### Calculated band gap on the k-point mesh, net spin moment per atom and formation energy of crystals of three elements

The table below lists the band gap on the k-point mesh, net spin moment per atom and formation energy of 9 crystals of three elements, as I calculated them with PBE+U in VASP. Gaps under 0.1 eV are given as zero. The mean atomic mass in the table is not a calculated result. It follows from the formula.

```
crystal    structure  mean atomic mass (u)  gap on the k-point mesh (eV)  net moment per atom (μB)  formation energy (eV/atom)
TlNi3F7         Imma                    47                           3.2                      0.00                      −2.205
Ta2Fe4O9          P1                    49                           3.0                      0.00                      −2.392
MnSn2O5         Cmcm                    47                           0.3                      0.00                      −2.050
NiSnF4          C2/c                    42                           3.5                      0.00                      −2.400
SrV3O6           R3m                    34                           0.0                      0.50                      −2.276
BaCr4O9        P-6c2                    35                           0.0                      0.57                      −2.177
BaMn2F7         C2/c                    38                           0.2                      0.90                      −3.275
NaMn5O8         Pmna                    30                           0.0                      1.43                      −1.970
Gd5Cd2Sb6       Pbam                   134                           0.0                      2.76                      −0.795
```

Where the net spin moment per atom is larger, the band gap on the k-point mesh tends to be smaller. The tendency does not hold for BaMn2F7 and SrV3O6. The net spin moment per atom of BaMn2F7 is larger (0.90 μB against 0.50 μB), but its band gap on the k-point mesh (0.2 eV) is larger than that of SrV3O6 (0.0 eV).